Zirconium vacancies in crystals that contain selenium: maximum shift of a host atom, outward shift of the neighbours and defect formation energy

Each row is one of 7 zirconium vacancies in crystals that contain selenium. The columns give maximum shift of a host atom, outward shift of the neighbours and defect formation energy. Every value was calculated with MACE-MPA-0+D3(BJ), using MACE.

\begin{tabular}{lrrrrr}
\hline
crystal & crystal structure & defect & max. shift of a host atom (Å) & mean outward shift of neighbours (Å) & defect formation energy (eV) \\
\hline
ZrSnSe2S2 & P3m1 & Zr vacancy, cell of 23 atoms & 1.156 & 0.18 & 6.36 \\
ZrHfSeS3 & P3m1 & Zr vacancy, cell of 23 atoms & 1.585 & 0.17 & 6.10 \\
ZrHfSe3S & P3m1 & Zr vacancy, cell of 23 atoms & 1.065 & 0.17 & 6.56 \\
ZrHfSe2S2 & P3m1 & Zr vacancy, cell of 23 atoms & 1.150 & 0.16 & 6.51 \\
ZrHf2SeS5 & P3m1 & Zr vacancy, cell of 35 atoms & 0.882 & 0.02 & 6.63 \\
ZrHf2Se6 & P-3m1 & Zr vacancy, cell of 35 atoms & 0.130 & -0.12 & 7.42 \\
Zr2Hf3Se10 & P-3m1 & Zr vacancy, cell of 44 atoms & 0.231 & -0.23 & 7.39 \\
\hline
\end{tabular}

The Zr vacancy in ZrHf2Se6 has the highest defect formation energy in the table: 7.42 eV. The Zr vacancy in ZrHfSeS3 has the lowest: 6.10 eV. The two orders are mirror images. The first crystal by maximum shift of a host atom is the last by defect formation energy, and so on through the table.